### Crystals of space group R-3: computed minimum direct gaps

For 7 crystals of space group R-3 we compute the minimum direct gaps with LDA in Quantum ESPRESSO 7.5. The table gives the values. We first relax all structures with PBE and then run the calculations on them. Unlike the other columns, the mean atomic mass results from the formula alone.

| crystal | minimum direct gap (eV) | mean atomic mass (u) |
|---|---|---|
| Li2TaSbO6 | 3.20 | 41.3 |
| TaAg2SbO6 | 1.60 | 61.4 |
| Al2O3 | 5.59 | 20.4 |
| Na2TaSbO6 | 2.83 | 44.5 |
| Hf8O13 | 0.92 | 77.9 |
| AlInO3 | 2.55 | 38.0 |
| AlGaO3 | 3.86 | 28.9 |

Sorting by minimum direct gap, we find that the mean atomic mass mostly falls as the minimum direct gap rises. A comparison of Li2TaSbO6 and AlInO3 runs against this tendency. Li2TaSbO6 has the larger minimum direct gap of the two (3.20 eV against 2.55 eV), while its mean atomic mass (41.3 u) is higher than that of AlInO3 (38.0 u).

The minimum direct gap is largest for Al2O3, at 5.59 eV, and smallest for Hf8O13, at 0.92 eV. For the 3 crystals that contain aluminium, the mean minimum direct gap is 4.00 eV, compared with 2.14 eV for the rest.